**Density, density of states near the Fermi level and mean nearest-neighbour distance of crystals that contain nitrogen**

For 8 crystals that contain nitrogen, the density, density of states near the Fermi level and mean nearest-neighbour distance were calculated with HSE06 using the unnamed code, and the results are given below.

\begin{tabular}{lrrr}
\hline
crystal & density (g/cm³) & DOS within 0.2 eV of the Fermi level (states/eV per atom) & mean nearest-neighbour distance (Å) \\
\hline
Sc3InN (Pm-3m) & 4.97 & 0.4 & 2.409 \\
Zr2N (Pnnm) & 6.83 & 0.3 & 2.256 \\
Hf2N (Pnnm) & 13.37 & 0.3 & 2.232 \\
HfN (NiAs type) & 13.80 & 0.2 & 2.264 \\
Ti4C3N (Pm-3m) & 5.12 & 0.2 & 2.139 \\
Zr4C3N (Pm-3m) & 6.82 & 0.1 & 2.329 \\
Hf4C3N (Pm-3m) & 12.93 & 0.1 & 2.306 \\
Ga3AsN2 (I-4m2) & 5.93 & 0.1 & 2.069 \\
\hline
\end{tabular}

Within this set of crystals, the density cannot be inferred from the density of states near the Fermi level, since no clear connection between the two is present. When one element is exchanged for the next heavier member of its group, as in Ti4C3N 5.12 g/cm³, Zr4C3N 6.82 g/cm³, Hf4C3N 12.93 g/cm³, the density rises each time. Among the listed crystals, the density of HfN is highest and that of Sc3InN is lowest, with 13.80 g/cm³ and 4.97 g/cm³ respectively.